Calculated band gaps for crystals of three elements

This table lists the band gaps of 10 crystals of three elements. The values were calculated with LDA+U in SIESTA 5.4.2. The crystal structures had been relaxed with PBE before these calculations. The calculations did not produce the mean atomic mass. It was worked out from the formula.

```
crystal  structure  mean atomic mass (u)  band gap (eV)
TiSi2O6       C222                  22.2          4.296
TiSiO4       F-43m                  23.3          4.172
Si2GeO6         C2                  25.0          4.168
TiZnO3         R-3                  32.2          3.313
KCrO2         C2/m                  30.8          2.530
TaAsO4        Cmcm                  53.3          1.708
NbAsO4        Cmcm                  38.6          1.348
MgZn7O8       P3m1                  38.1          0.982
InCuO2        R-3m                  52.6          0.323
MgCd7O8       P3m1                  58.7          0.000
```

Among these crystals, the band gap is largest for TiSi2O6, with 4.296 eV. It is smallest for MgCd7O8, with 0.000 eV. In most cases, a higher mean atomic mass goes with a smaller band gap. The trend does not hold for TaAsO4 and MgZn7O8. TaAsO4 has a mean atomic mass of 53.3 u, while MgZn7O8 has 38.1 u. However, TaAsO4 has a band gap of 1.708 eV, which is larger than the 0.982 eV of MgZn7O8. Of the crystals in the table, 3 contain silicon. Their mean band gap is 4.212 eV. The mean band gap of all others is 1.458 eV.